# Notes on band gap, effective hole mass and formation energy in crystals that contain selenium

Calculated band gap, effective hole mass and formation energy for 7 crystals that contain selenium (r2SCAN+D3(BJ), GPAW).

| crystal | band gap (eV) | hole mass (mₑ) | formation energy (eV/atom) |
|---|---|---|---|
| In6Te2Se3S (Cm) | 0.8 | 0.255 | −0.5970 |
| Ga7InSe7S (P3m1) | 1.4 | 0.355 | −0.6881 |
| W2Mo2TeSe4S3 (Pm) | 0.8 | 0.933 | −0.7530 |
| WMoSe3S (Cm) | 1.0 | 0.882 | −0.7807 |
| WSeS (Cm) | 1.1 | 0.740 | −0.8202 |
| W3Se2S4 (Cm) | 1.1 | 0.697 | −0.8794 |
| Zr2HfSe3S3 (P3m1) | 0.9 | 0.329 | −1.7371 |

Sorting by formation energy does not put the band gap in any recognisable order.